Electron affinity, surface energy and minimum direct gap of films with (11-20) faces that contain oxygen from calculation

The following table gives electron affinity, surface energy and minimum direct gap for 11 films with (11-20) faces that contain oxygen. The values were obtained with r2SCAN, as implemented in the unnamed plane-wave code.

| crystal | crystal structure | film | electron affinity (eV) | surface energy (J/m²) | minimum direct gap (eV) |
|---|---|---|---|---|---|
| RbSrCO3F(11-20) | P-6m2 | 7.9 Å | 1.3 | 0.52 | 4.178 |
| ScZnAlO4(11-20) | R3m | 8.0 Å | 2.4 | 1.34 | 3.741 |
| LaY3O6(11-20) | P3m1 | 3.7 Å | 1.3 | 1.20 | 3.421 |
| TiO2(11-20) | P6_222 | 9.5 Å | 4.2 | 0.70 | 3.401 |
| ScZnGaO4(11-20) | R3m | 8.2 Å | 3.0 | 1.26 | 3.138 |
| La2O3(11-20) | P-3m1 | 5.9 Å | 1.0 | 1.20 | 2.906 |
| CuScO2(11-20) | R-3m | 8.0 Å | 1.7 | 1.23 | 2.497 |
| MgZnO2(11-20) | R3m | 4.8 Å | 3.2 | 1.36 | 2.455 |
| MgCd2O3(11-20) | P3m1 | 3.5 Å | 3.6 | 0.84 | 2.157 |
| Ga2CO(11-20) | R3m | 8.2 Å | 4.5 | 1.26 | 0.404 |
| CaRu2O6(11-20) | P-31m | 5.2 Å | 4.5 | 0.73 | 0.285 |

As a tendency, the minimum direct gap is smaller for the crystals with a larger electron affinity. The tendency fails for ScZnAlO4(11-20) and La2O3(11-20). Although ScZnAlO4(11-20) has the larger electron affinity, 2.4 eV against 1.0 eV, its minimum direct gap of 3.741 eV is larger than the 2.906 eV of La2O3(11-20).